In the table, calculated values of the degree of spin polarisation near the Fermi level and formation energy are given for 14 crystals of two elements. The calculations were performed with SIESTA 5.4.2 at the PBE level. The column for the mean atomic mass is given by the formula and does not depend on the calculations.

| crystal | degree of spin polarisation (%) | formation energy (eV/atom) | mean atomic mass (u) |
|---|---|---|---|
| NiAu (P4/mmm) | 69.8 | 0.126 | 128 |
| Ni4Pt (R-3m) | 78.8 | 0.033 | 86 |
| NiPd (C2/m) | 80.4 | 0.036 | 83 |
| NiPd (WC type) | 84.4 | 0.102 | 83 |
| Co3Rh (R-3m) | 56.5 | 0.068 | 70 |
| Ni4Pd (R-3m) | 78.3 | 0.066 | 68 |
| CoCu3 (Cu3Au type) | 74.7 | 0.195 | 62 |
| CoCu2 (CdI2 type) | 57.4 | 0.106 | 62 |
| CoCu (NiAs type) | 66.7 | 0.153 | 61 |
| Co2Cu (I4/mmm) | 64.6 | 0.123 | 60 |
| FeNi3 (R-3m) | 71.8 | −0.017 | 58 |
| CrNi4 (I4/m) | 1.3 | −0.015 | 57 |
| ScFe5 (P6/mmm) | 16.6 | −0.049 | 54 |
| Ni4N (R-3m) | 54.4 | 0.231 | 50 |

- The extremes of the degree of spin polarisation near the Fermi level are given by NiPd (WC type) with 84.4 % at the upper end and by CrNi4 with 1.3 % at the lower end.
- Where the mean atomic mass is higher, the degree of spin polarisation near the Fermi level is mostly higher too.
- Co3Rh goes against this: its mean atomic mass is higher than that of FeNi3 (70 u against 58 u), yet its degree of spin polarisation near the Fermi level is lower (56.5 % against 71.8 %).
- A further exception is observed for NiAu and Ni4Pd: the mean atomic mass of NiAu is higher (128 u against 68 u), but its degree of spin polarisation near the Fermi level is lower than that of Ni4Pd (69.8 % against 78.3 %).
- The mean degree of spin polarisation near the Fermi level is 81.0 % for the 3 crystals that contain palladium and 55.7 % for those that do not.